### Current results on interlayer binding energy and mean nearest-neighbour distance for sheets that contain selenium

So far I have finished 6 sheets that contain selenium. The table shows their interlayer binding energy and mean nearest-neighbour distance, all calculated with MACE-MPA-0+D3(BJ) in MACE 0.3.16.

```
crystal	form	binding energy of the two layers (J/m²)	mean nearest-neighbour distance (Å)
MoSe2	turned 180°, Se over a hollow	0.47	2.53
Sb2Te2Se	turned 180°, Te over Se	0.27	2.95
GaInTeSe	parallel, Se over a hollow	0.36	2.64
SnSe2	turned 180°, Se over Se	0.23	2.72
MoTeSe	parallel, Te over Mo	0.54	2.61
WSeS	turned 180°, S over a hollow	0.55	2.45
```

I find the highest interlayer binding energy for WSeS, at 0.55 J/m², and the lowest interlayer binding energy for SnSe2, at 0.23 J/m². Broadly, a crystal with a larger mean nearest-neighbour distance has a lower interlayer binding energy in these results. The trend fails for Sb2Te2Se and SnSe2. Sb2Te2Se leads in mean nearest-neighbour distance, 2.95 Å to 2.72 Å, and yet its interlayer binding energy of 0.27 J/m² is higher than the 0.23 J/m² of SnSe2.